What follows is a table of 9 point defects in crystals that contain gallium. The gap between filled and empty levels and maximum shift of a host atom in it were calculated at the PBE+D3(BJ) level with GPAW 26.7.0.

```
crystal,crystal structure,defect,gap between filled and empty levels (eV),max. shift of a host atom (Å)
Ga8Se7S,P3m1,"Se vacancy (site 2 of 7), cell of 47 atoms",0.45,0.4
Ga8TeSe7,P3m1,"Ga vacancy (site 2 of 8), cell of 47 atoms",0.00,1.2
GaS,P6_3/mmc,"S vacancy, +0.8% biaxial strain in the (0001) plane, cell of 31 atoms",0.54,0.2
GaIn3Se4,P3m1,"H interstitial, cell of 33 atoms",0.00,0.3
Ga2In2TeSe3,P3m1,"Te vacancy, cell of 31 atoms",0.38,0.4
GaInTeSe,P3m1,"Ga vacancy (next to 1 Ga and 3 Se), cell of 31 atoms",0.00,1.4
GaSe,P-6m2,"Li interstitial, cell of 33 atoms",0.00,0.2
Ga2TeSe,P-6m2,"Te vacancy, cell of 31 atoms",0.17,0.3
Ga4SeS3,Imm2,"Se vacancy, cell of 31 atoms",0.57,0.4
```

For these crystals, knowing the maximum shift of a host atom doesn't tell you much about the gap between filled and empty levels. Averaged over the 3 crystals that contain sulfur, the gap between filled and empty levels comes to 0.52 eV, compared with 0.09 eV for the remaining ones.